## Calculated maximum shift of a host atom and defect formation energy of point defects in crystals that contain arsenic

We calculated the maximum shift of a host atom and defect formation energy of 13 point defects in crystals that contain arsenic at the PBEsol level with GPAW. The values are listed in the table below.

```
crystal    crystal structure                                                       defect  max. shift of a host atom (Å)  defect formation energy (eV)
K4ZnAs2                 R-3m                            Li interstitial, cell of 29 atoms                           2.92                         0.661
Ga5BAs6                 P3m1                   As vacancy (site 4 of 6), cell of 47 atoms                           1.17                         1.554
Na3As               P6_3/mmc                             H interstitial, cell of 25 atoms                           0.68                         0.935
Al2AsP                  P3m1                             H interstitial, cell of 49 atoms                           0.63                         1.816
Ga5InAs6                P31m                   Ga vacancy (site 2 of 2), cell of 35 atoms                           0.33                         2.983
Sr2AsH                P4/mmm                                 Sr vacancy, cell of 31 atoms                           0.30                         2.723
GaInAs2                 P3m1  In-on-As antisite (next to 3 Ga and 1 In), cell of 36 atoms                           0.15                         1.918
Ga3SbAs2                  Cm            Sb-on-As antisite (site 1 of 4), cell of 36 atoms                           0.14                         0.439
GaB2As3                 P3m1                            Li interstitial, cell of 25 atoms                           0.12                         0.979
NaMnAs                P4/nmm                                 Na vacancy, cell of 23 atoms                           0.11                         1.103
TaNbAsP                 Imm2                          As-on-Ta antisite, cell of 36 atoms                           0.10                         3.696
AlGaInAs3               Imm2                            Li interstitial, cell of 31 atoms                           0.07                         0.097
Al5Ga2As7                 C2            Ga-on-Al antisite (site 3 of 3), cell of 28 atoms                           0.01                         0.255
```

Within this set, the defect formation energy shows no systematic dependence on the maximum shift of a host atom. Across the table, the maximum shift of a host atom is largest for the Li interstitial in K4ZnAs2 (2.92 Å) and smallest for the Ga-on-Al antisite in Al5Ga2As7 (0.01 Å). The defects considered are neutral. Defect energies are given with respect to the pure elements as the reservoirs for added or removed atoms.